## Calculated outward shift of the neighbours and gap between filled and empty levels of lanthanum vacancies in crystals that contain oxygen

Here we compare 8 lanthanum vacancies in crystals that contain oxygen. For each, the table gives the outward shift of the neighbours and gap between filled and empty levels. These were calculated with r2SCAN, using the unnamed code.

```
crystal    crystal structure                                      defect  mean outward shift of neighbours (Å)  gap between filled and empty levels (eV)
LaOF                    R-3m                La vacancy, cell of 23 atoms                                 0.148                                      0.76
LaTaSi2O8              I-4m2                La vacancy, cell of 47 atoms                                -0.034                                      0.00
NaLaZr2O6               Imm2                La vacancy, cell of 39 atoms                                 0.452                                      0.00
LaGaO3                  Imma                La vacancy, cell of 29 atoms                                 0.063                                      0.23
La5YO9                    Cm  La vacancy (site 1 of 5), cell of 44 atoms                                 0.285                                      0.07
La2O3                   Ia-3  La vacancy (site 2 of 2), cell of 39 atoms                                 0.490                                      0.00
Ba2LaNbO6               C2/m                La vacancy, cell of 39 atoms                                -0.027                                      0.00
LiLa2FeO6                R-3                La vacancy, cell of 39 atoms                                 0.104                                      0.26
```

The outward shift of the neighbours does not follow the gap between filled and empty levels in any clear way. Neither rises nor falls with the other.